# Exercise: volume per atom, elastic constant C13 and Young's modulus of crystals that contain zirconium

Below are 16 crystals that contain zirconium. Their volume per atom, elastic constant C13 and Young's modulus were computed at the SevenNet-0 level with SevenNet.

```
crystal	structure	volume per atom (Å³)	C13 (GPa)	Young's modulus (GPa)
ZrSn3TeS7	R3m	25.213	17.2	35.7
SrZrS2F2	P4mm	16.728	83.1	104.0
Zr3Cu4Pb2	P-62m	18.529	85.0	51.1
MgZrCdGeO6	R3	11.592	109.0	195.1
ZrNiSn	P-62m	18.045	109.9	69.1
Zr2SiSnO8	I-4m2	12.527	121.1	162.3
Zr4Hf2B5C	P3m1	14.214	125.8	226.8
ZrTiMoN3	I4mm	10.744	128.1	187.2
ZrAl2PbO6	P4/mmm	10.532	131.1	250.4
Zr2SeN	P4/mmm	16.322	134.6	135.9
ZrTiVN3	I4mm	10.388	135.9	252.0
ZrNiRuSi2	I-4m2	14.816	157.7	116.9
Zr3CN2	P-3m1	12.602	170.5	295.5
ZrNbN2	P4/nmm	11.963	195.9	199.5
ZrNb3N4	P-6m2	11.210	250.2	261.5
ZrMoN2	P-3m1	10.966	284.6	291.2
```

There is a general trend between the Young's modulus and the elastic constant C13. It is not strict, but a higher Young's modulus mostly means a higher elastic constant C13. Zr4Hf2B5C and ZrNiRuSi2 run against this tendency. Although Zr4Hf2B5C has the higher Young's modulus (226.8 GPa, compared with 116.9 GPa for ZrNiRuSi2), its elastic constant C13 of 125.8 GPa is lower than the 157.7 GPa of ZrNiRuSi2. For Zr3CN2 and ZrMoN2, the Young's modulus is almost the same, at 295.5 GPa and 291.2 GPa. The elastic constant C13 is clearly different. It is 170.5 GPa for Zr3CN2 and 284.6 GPa for ZrMoN2. The elastic constant C13 ranges from 17.2 GPa for ZrSn3TeS7 to 284.6 GPa for ZrMoN2. So ZrMoN2 has the highest value, and ZrSn3TeS7 has the lowest.